Calculations with r2SCAN in VASP 6.6.1 give the mean nearest-neighbour distance and effective electron mass of 10 crystals of space group P3m1. The table collects the results.

```
crystal     mean nearest-neighbour distance (Å)  electron mass (mₑ)
Y2AlInN4                                  2.088                 0.2
MgCd2Te3                                  2.818                 0.1
Sc3GaIn4N8                                2.093                 0.2
Y3Al2BN6                                  1.917                 0.3
LuMgCuAs2                                 2.584                 0.5
MgPbTeSe                                  2.723                 0.4
MgZn2CdS4                                 2.385                 0.2
ScAgS2                                    2.510                 0.9
MgZnO2                                    1.971                 0.3
MgHgTe2                                   2.814                 0.1
```

Here the effective electron mass does not follow the mean nearest-neighbour distance in any clear way.